### Overview of gap between filled and empty levels and maximum atomic spin moment in point defects in crystals that contain zinc

For 6 point defects in crystals that contain zinc, the table gives the gap between filled and empty levels and maximum atomic spin moment calculated with HLE16 in VASP. The crystal structures had been relaxed with r2SCAN before these calculations.

```
crystal     crystal structure                      defect  gap between filled and empty levels (eV)  max. spin moment of an atom (μB)
ZnCu2SiSe4             Pmn2_1  Sb-doped, cell of 32 atoms                                       0.2                               0.2
ZnInAsTe                  R3m  Bi-doped, cell of 28 atoms                                       0.0                               0.3
ZnAg2SiO4                  Pc  As-doped, cell of 32 atoms                                       0.6                               0.3
ZnS                      P3m1  Bi-doped, cell of 48 atoms                                       0.0                               0.4
ZnO                  wurtzite  Co-doped, cell of 48 atoms                                       1.5                               2.5
Cu2ZnSnSe4                I-4                      20% Cr                                       0.2                               3.7
```

With 3.7 μB, Cu2ZnSnSe4 with 20% Cr has the largest maximum atomic spin moment listed, while Sb-doped ZnCu2SiSe4 has the smallest at 0.2 μB. There is no clear link between gap between filled and empty levels and maximum atomic spin moment among these crystals.